# Crystals that contain silver: formation energy and static permittivity

For 6 crystals that contain silver I have put together the formation energy and static permittivity below. None of these numbers are measured. They come from r2SCAN calculations run in the unnamed code.

\begin{tabular}{lrrr}
\hline
crystal & structure & formation energy (eV/atom) & static relative permittivity \\
\hline
Zn2AlAgS3O & Cm & -1.130 & 8.98 \\
Mg2AlAgS4 & I-42m & -1.306 & 6.87 \\
Y2ScCuAg2O6 & C2 & -2.505 & 11.34 \\
Zn2AlAgSO3 & Cm & -1.568 & 9.65 \\
AlAgO2 & R-3m & -2.184 & 10.04 \\
YAgO2 & P6\_3/mmc & -2.491 & 9.92 \\
\hline
\end{tabular}

The formation energy ranges from -2.505 eV/atom for Y2ScCuAg2O6 up to -1.130 eV/atom for Zn2AlAgS3O. On the whole, the static permittivity goes down as the formation energy goes up: where the formation energy is higher, the static permittivity is mostly lower. The tendency does not hold for Zn2AlAgS3O and Mg2AlAgS4. Although Zn2AlAgS3O has a higher formation energy (-1.130 eV/atom against -1.306 eV/atom), its static permittivity (8.98) is higher than that of Mg2AlAgS4 (6.87). Among the 3 crystals that contain sulfur, the formation energy averages -1.335 eV/atom, while the other crystals average -2.393 eV/atom.